The table below collects the Fermi velocity, density of states near the Fermi level and density for 7 crystals of space group Pmmm. Every value comes from an AM05 calculation carried out in VASP.

```
crystal   mean Fermi velocity (×10⁵ m/s)  DOS within 0.2 eV of the Fermi level (states/eV per atom)  density (g/cm³)
InCuAgIr                            6.80                                                       0.27           12.966
InCuAgPt                            7.84                                                       0.37           12.738
AlCuAgPt                            7.04                                                       0.37           11.557
InCuAgRh                            6.92                                                       0.23           10.614
MnCoPd2                             2.95                                                       0.86           10.188
Ni3Cu                               1.94                                                       1.44            9.423
TiPtSi2                             4.41                                                       0.54            8.989
```

Among the crystals listed, the highest density belongs to InCuAgIr (12.966 g/cm³) and the lowest density to TiPtSi2 (8.989 g/cm³). The Fermi velocities and densities in the table broadly rise together, so that a crystal with a higher Fermi velocity usually also has a higher density. One departure from this trend is AlCuAgPt: its Fermi velocity of 7.04 ×10⁵ m/s is higher than that of InCuAgIr (6.80 ×10⁵ m/s), yet its density, 11.557 g/cm³, is lower than the 12.966 g/cm³ of InCuAgIr. The 4 crystals that contain silver have a mean density of 11.969 g/cm³, compared with 9.533 g/cm³ for the rest.